### Debye temperature and density for a set of crystals of space group C2/m

Here are the Debye temperature and density for 7 crystals of space group C2/m. All values were calculated with PBEsol, using the unnamed code.

```
crystal       elastic Debye temperature (K)  density (g/cm³)
YAl4N5                                  820              4.6
Ba2Cu2O3                                227              5.2
NaIn3Ag2S6                              272              5.5
Zn2AlGa2InO8                            552              6.0
Hf2TiNbC4                               660             10.0
ReGe2                                   395             11.6
Ta2Br                                   266             13.2
```

The lowest density belongs to YAl4N5, at 4.6 g/cm³. The highest belongs to Ta2Br, at 13.2 g/cm³. Comparing the Debye temperature with the density, there is no clear relation between them for this set of crystals.